A survey of volume per atom and density in crystals that contain selenium

Calculations with PBEsol in VASP 6.6.1 supplied the volume per atom and density for the 13 crystals that contain selenium listed here. The mean atomic mass in the table is not a result of the calculations. It follows directly from the chemical formula.

```
crystal         structure  volume per atom (Å³)  mean atomic mass (u)  density (g/cm³)
MoSe            rock salt                 17.11                  87.5             8.49
Hf2Pd2Se2Br2O3       P6mm                 19.99                  85.1             7.07
Cu3AsSe4            I-42m                 21.04                  72.7             5.74
NaScSe2              C2/m                 22.50                  56.5             4.17
Sn4SeS3              P2_1                 24.02                  81.2             5.62
CdSe                 I4mm                 24.14                  95.7             6.58
MgSe2              rutile                 24.24                  60.7             4.16
Cd2SnSe3             R-3m                 24.91                  96.7             6.45
HgSe2                Pa-3                 25.21                 119.5             7.87
In2Se3                P-1                 25.92                  93.3             5.98
SnSe                 Pnma                 25.94                  98.8             6.33
SnPb3Se4             Cmmm                 27.91                 132.0             7.86
LaTlSe2            P4/nmm                 29.67                 125.3             7.01
```

Among these crystals, LaTlSe2 has the largest volume per atom, at 29.67 Å³, and MoSe the smallest, at 17.11 Å³. A larger volume per atom usually goes along with a higher mean atomic mass, although the pattern is not strict. One departure from the rule concerns MgSe2 and MoSe. Although MgSe2 has the larger volume per atom (24.24 Å³, compared with 17.11 Å³), its mean atomic mass of 60.7 u is lower than the 87.5 u of MoSe. A close match in volume per atom does not guarantee a close match in mean atomic mass. CdSe and MgSe2 lie at 24.14 Å³ and 24.24 Å³ in the one, yet at 95.7 u and 60.7 u in the other.